Table of lattice parameter a and elastic constant C11 for crystals of space group R-3m

Calculated with PBEsol+D3 in SIESTA 5.4.2, the lattice parameter a and elastic constant C11 of 11 crystals of space group R-3m are set out below. The column of mean atomic mass follows directly from each formula rather than from the calculations.

| crystal | a (Å) | C11 (GPa) | mean atomic mass (u) |
|---|---|---|---|
| NaAgBr2 | 4.1043 | 52 | 72.67 |
| MgGeN2 | 2.9689 | 450 | 31.24 |
| LiInO2 | 3.1722 | 244 | 38.44 |
| NaAgF2 | 3.2413 | 62 | 42.21 |
| Ca2AsBr | 4.2428 | 78 | 58.75 |
| As2Te2Se | 3.9809 | 114 | 96.80 |
| AlAgO2 | 2.8660 | 314 | 41.71 |
| Ca2AsCl | 4.2095 | 80 | 47.63 |
| AlCuSe2 | 3.6904 | 100 | 62.12 |
| P2Te2Se | 3.8167 | 130 | 79.22 |
| SrMgSe2 | 4.1075 | 96 | 67.47 |

Where the lattice parameter a is larger, the elastic constant C11 is generally lower. Compare As2Te2Se with NaAgF2: the lattice parameter a is 3.9809 Å for As2Te2Se and 3.2413 Å for NaAgF2, so larger for As2Te2Se, whereas the elastic constant C11 of As2Te2Se, 114 GPa, is higher than that of NaAgF2, 62 GPa. The values of elastic constant C11 span the interval between NaAgBr2, with 52 GPa, and MgGeN2, with 450 GPa.